### Films with (110) faces: density of states near the Fermi level and work function

Below are the density of states near the Fermi level and work function of 12 films with (110) faces. They were calculated, not measured. The method was LDA, and the program was GPAW 26.7.0. Each crystal structure was first relaxed with r2SCAN. The present values were calculated afterwards.

| crystal | crystal structure | film | DOS within 0.2 eV of the Fermi level (states/eV per atom) | work function (eV) |
|---|---|---|---|---|
| AlRe2B2(110) | Cmmm | 11.7 Å | 0.50 | 5.1 |
| NiPdSi2(110) | Pmm2 | 11.4 Å | 0.24 | 5.0 |
| HfNbC2(110) | P4/mmm | 6.8 Å | 0.27 | 3.7 |
| LiPd2Sn(110) | Heusler | 4.4 Å | 0.44 | 4.3 |
| LiBi(110) | P4/mmm | 14.2 Å | 0.43 | 3.9 |
| ScS(110) | rock salt | 5.5 Å | 0.71 | 3.2 |
| TiTaSi4(110) | F222 | 8.3 Å | 0.57 | 4.4 |
| Zr3AlIn2(110) | P4/mmm | 4.4 Å | 1.95 | 3.9 |
| ZrTiCN(110) | P4/mmm | 9.0 Å | 0.28 | 3.5 |
| InAs(110) | rock salt | 12.0 Å | 0.58 | 4.9 |
| TaC(110) | zinc blende | 13.6 Å | 0.38 | 4.4 |
| LiGa2Ir(110) | Heusler | 4.3 Å | 0.40 | 3.9 |

No crystal in the table exceeds the work function of AlRe2B2(110), which is 5.1 eV. None falls below that of ScS(110), which is 3.2 eV. No clear tendency links the work function to the density of states near the Fermi level here.